We used VASP with r2SCAN+D4 to calculate the mean nearest-neighbour distance, band gap and density of states near the Fermi level of 6 crystals that contain lanthanum. The table shows what came out. We did not need any calculation for the mean atomic mass, because it comes straight from the formula.

```
crystal  structure  mean atomic mass (u)  mean nearest-neighbour distance (Å)  band gap (eV)  DOS within 0.2 eV of the Fermi level (states/eV per atom)
LaS      rock salt                 85.48                               2.9322           0.00                                                      0.546
LaCu2       P6/mmm                 88.67                               2.6972           0.00                                                      0.583
LaBi     rock salt                173.94                               3.3201           0.00                                                      0.088
LaHg2       P6/mmm                180.03                               3.0635           0.00                                                      0.712
LaC2        I4/mmm                 54.31                               1.7375           0.00                                                      0.325
LaZnSi    P6_3/mmc                 77.46                               2.7025           0.00                                                      0.632
```

Of all the crystals in the table, LaBi has the largest mean nearest-neighbour distance (3.3201 Å) and LaC2 the smallest (1.7375 Å). Most of the time, the crystals whose mean nearest-neighbour distance is larger are also the ones whose mean atomic mass is higher. One case that goes against this is LaS compared with LaCu2. With a mean nearest-neighbour distance of 2.9322 Å against 2.6972 Å, LaS has the larger mean nearest-neighbour distance, but its mean atomic mass of 85.48 u is lower than the 88.67 u of LaCu2.